### Calculated density of states near the Fermi level, mean nearest-neighbour distance and work function of single layers that contain selenium

Below are 9 single layers that contain selenium with their density of states near the Fermi level, mean nearest-neighbour distance and work function. All values come from PBE+D3(BJ) calculations run in the unnamed plane-wave code.

\begin{tabular}{lrrr}
\hline
crystal & DOS within 0.2 eV of the Fermi level (states/eV per atom) & mean nearest-neighbour distance (Å) & work function (eV) \\
\hline
Hf4Te6SeS & 0.203 & 2.74 & 4.728 \\
ZrSnSe4 & 0.204 & 2.70 & 5.822 \\
Zr4Te6SeS & 0.243 & 2.75 & 4.876 \\
Bi3Se4 & 0.334 & 2.90 & 4.517 \\
MoTeSe & 0.335 & 2.61 & 4.611 \\
ReWSe4 & 0.371 & 2.52 & 4.291 \\
Ti4Te6SeS & 0.457 & 2.61 & 4.846 \\
TaSeS & 0.494 & 2.50 & 4.848 \\
NbMoSe4 & 0.686 & 2.55 & 5.444 \\
\hline
\end{tabular}

NbMoSe4 has the highest density of states near the Fermi level, at 0.686 states/eV per atom. Hf4Te6SeS has the lowest, at 0.203 states/eV per atom. Sorting by density of states near the Fermi level roughly reverses the order by mean nearest-neighbour distance: a higher density of states near the Fermi level mostly goes with a smaller mean nearest-neighbour distance. The tendency does not hold for Bi3Se4 and Hf4Te6SeS. With a density of states near the Fermi level of 0.334 states/eV per atom against 0.203 states/eV per atom, Bi3Se4 still has a mean nearest-neighbour distance of 2.90 Å, which is larger than the 2.74 Å of Hf4Te6SeS.